For 7 crystals of space group P-6m2, the formation energy and minimum direct gap were calculated with PBEsol, using GPAW, and the results are collected in the table. Mean atomic masses were worked out from the formulas and do not depend on the method of calculation.

| crystal | mean atomic mass (u) | formation energy (eV/atom) | minimum direct gap (eV) |
|---|---|---|---|
| GeSnO4 | 42.6 | −1.36 | 1.929 |
| Mg2PCl | 28.8 | −0.96 | 1.154 |
| Pb3TeSe2 | 151.2 | −0.34 | 0.682 |
| Y2GaInS6 | 55.5 | −1.29 | 0.378 |
| Na3I2Br | 67.1 | −1.48 | 3.130 |
| SiGe3 | 61.5 | 0.02 | 0.223 |
| KCdCClO3 | 35.3 | −1.52 | 1.467 |

No crystal here exceeds SiGe3 in formation energy, which reaches 0.02 eV/atom, and none falls below KCdCClO3, which comes to −1.52 eV/atom. The minimum direct gap and the formation energy move mostly in opposite directions: a larger minimum direct gap usually goes with a lower formation energy. Compare GeSnO4 with KCdCClO3: although GeSnO4 has the larger minimum direct gap, 1.929 eV as opposed to 1.467 eV, its formation energy (−1.36 eV/atom) is higher than that of KCdCClO3 (−1.52 eV/atom).